Crystals that contain oxygen and their calculated Young's modulus, elastic constant C11, elastic constant C44 and elastic constant C33

The table lists the Young's modulus, elastic constant C11, elastic constant C44 and elastic constant C33 of 19 crystals that contain oxygen, as calculated with MACE-MPA-0 in MACE.

| crystal | structure | Young's modulus (GPa) | C11 (GPa) | C44 (GPa) | C33 (GPa) |
|---|---|---|---|---|---|
| CaLi2Si2O6 | R-3 | 34 | 121 | 1.3 | 41.4 |
| BaCu2B2O6 | I4/mcm | 59 | 193 | 4.8 | 40.4 |
| YCuSeO | R3m | 56 | 165 | 13.0 | 78.0 |
| TiO2 | P3_221 | 41 | 57 | 15.7 | 58.4 |
| BaPbSO2 | P4/mmm | 69 | 94 | 16.6 | 95.1 |
| GaIn2Cu3O6 | P-3m1 | 107 | 167 | 23.1 | 315.8 |
| Ni2CuTeO6 | R3 | 97 | 257 | 26.2 | 265.0 |
| ZrCdO3 | R-3 | 106 | 231 | 27.2 | 169.4 |
| BaPbO2 | P4/mmm | 90 | 118 | 33.5 | 145.1 |
| CaNbAsO6 | P312 | 122 | 228 | 35.0 | 119.7 |
| Sc2CdSnO6 | P-6m2 | 57 | 200 | 39.1 | 92.2 |
| SrLi2MgAsPO8 | P3 | 117 | 152 | 48.5 | 148.8 |
| Mg3GaInO6 | R3m | 134 | 196 | 51.2 | 212.7 |
| Sc2TiSbO6 | R3 | 124 | 221 | 52.7 | 178.7 |
| Sc2Ga3In3O12 | R3 | 175 | 279 | 61.5 | 227.4 |
| Ti2AlGaO6 | R3 | 181 | 318 | 63.5 | 219.6 |
| Ti2GePbO6 | P4/mmm | 196 | 274 | 70.3 | 269.8 |
| Sr2GaSbO6 | P4/mmm | 214 | 282 | 82.9 | 203.2 |
| Al2GaInO6 | P-3m1 | 231 | 289 | 118.6 | 318.4 |

On the whole, a higher elastic constant C44 goes together with a higher Young's modulus in this table. An exception is found in Sc2CdSnO6 and GaIn2Cu3O6: although the elastic constant C44 of Sc2CdSnO6 is higher (39.1 GPa against 23.1 GPa), its Young's modulus is lower than that of GaIn2Cu3O6 (57 GPa against 107 GPa). Among the crystals listed, 6 contain gallium. Their mean Young's modulus is 174 GPa, compared with 90 GPa for the rest.